## Work function and mean nearest-neighbour distance across films with (100) faces that contain germanium

For 12 films with (100) faces that contain germanium, work function and mean nearest-neighbour distance were calculated with LDA using GPAW. The results are tabulated below.

```
crystal          crystal structure                     film  work function (eV)  mean nearest-neighbour distance (Å)
TaW3Si3Ge2(100)                  –  12 Å, Ta at the surface                 3.8                               2.5299
CaBe2Ge2(100)               P4/nmm                    3.9 Å                 4.0                               2.3595
ZrPt4Si2Ge(100)                  –   7 Å, Zr at the surface                 4.3                               2.4349
ZrTiSi3Ge(100)                  C2                    6.5 Å                 4.3                               2.5314
TaMnGe4(100)                  C2/m                   12.2 Å                 4.8                               2.5486
CdGeTe2(100)                     –  12 Å, Cd at the surface                 4.9                               2.8542
PtW3Si3Ge2(100)                  –  12 Å, Pt at the surface                 4.9                               2.4963
PtIrGe2(100)                Pmn2_1                    3.6 Å                 5.0                               2.4449
Si2GeC(100)                 Pmn2_1                    5.0 Å                 5.0                               1.9867
Pt2SiGe(100)                     –   7 Å, Ge at the surface                 5.1                               2.3895
W3Si4Ge2(100)                 C2/m                    5.9 Å                 5.1                               2.4377
PtGe(100)                     Pnma                    5.7 Å                 5.2                               2.4466
```

Of the crystals listed, CdGeTe2(100) has the largest mean nearest-neighbour distance (2.8542 Å) and Si2GeC(100) the smallest mean nearest-neighbour distance (1.9867 Å). The mean nearest-neighbour distance and the work function show no clear relation in this table. TaW3Si3Ge2(100) and PtW3Si3Ge2(100) match closely in mean nearest-neighbour distance, at 2.5299 Å and 2.4963 Å, while their work function values, 3.8 eV and 4.9 eV, are clearly apart.